Table of elastic constant C13, mean nearest-neighbour distance, Debye temperature and elastic constant C44 for crystals of space group P3m1

10 crystals of space group P3m1 with their elastic constant C13, mean nearest-neighbour distance, Debye temperature and elastic constant C44, calculated with PBEsol in VASP.

```
crystal     C13 (GPa)  mean nearest-neighbour distance (Å)  elastic Debye temperature (K)  C44 (GPa)
Ti3AlN4         169.8                                 1.93                            562         60
AlB2As3          48.1                                 2.15                            508         58
NbSiC2          118.5                                 1.96                            609         58
CuAsS2           63.6                                 2.31                            364         34
Rb2KNb3O9        52.0                                 2.07                            382         31
Zn3CdSe4         38.3                                 2.46                            240         19
AlGaIn2Sb4       24.3                                 2.71                            219         19
ZnCd2SeS2        43.2                                 2.44                            233         17
CdHgS2           44.4                                 2.53                            186         14
Cd3HgTe2S2       34.6                                 2.61                            165         12
```

Mostly, a crystal with a higher elastic constant C44 also has a higher Debye temperature. Ti3AlN4 and NbSiC2 go against this. Ti3AlN4 has the higher elastic constant C44 (60 GPa against 58 GPa) but a lower Debye temperature (562 K against 609 K).